This table gives the Debye temperature and bulk modulus of 18 crystals of space group C2/m. All values were calculated with PET-OMat-S using UPET.

```
crystal      elastic Debye temperature (K)  bulk modulus (GPa)
Ni2Pt2W                              329.9              243.52
Zr2HfSn3N8                           494.0              170.58
Nb2Mo3                               362.7              218.82
FeCo2S4                              453.4               82.25
FeReB8                               861.8              268.53
Li2GaInO4                            446.0              101.26
Mn3CrCo4Ge4                          389.6              148.08
ScTaPb2O6                            391.1              152.37
MnCdS2                               252.2               73.34
CaScGa8                              222.9               56.55
CoCuAu2                              206.5              138.15
Pb7TeSe6                             176.6               42.84
TaNb4N5                              500.6              280.53
Mn2Fe2Co                             455.6              176.89
Hf3CN2                               498.9              248.37
NaLiTi2O4                            645.4              111.80
LiZr2S4                              328.9               43.16
Na2GePbS4                            248.3               24.05
```

The Debye temperature and the bulk modulus mostly rise together in this table: a higher Debye temperature usually goes with a higher bulk modulus. For NaLiTi2O4 and Ni2Pt2W, the trend is reversed: NaLiTi2O4 has the higher Debye temperature of the two (645.4 K and 329.9 K), but the bulk modulus of NaLiTi2O4 (111.80 GPa) is lower than that of Ni2Pt2W (243.52 GPa). Likewise, FeCo2S4 does not follow the trend when compared with Nb2Mo3. With a Debye temperature of 453.4 K, FeCo2S4 exceeds the 362.7 K of Nb2Mo3, while its bulk modulus (82.25 GPa) is lower than the 218.82 GPa found for Nb2Mo3. Averaged over the 3 crystals that contain iron, the Debye temperature is 590.3 K. For the remaining crystals, the mean is 366.2 K. I should add that these results say nothing about whether each crystal can actually be made. Some have not been made and exist only on paper.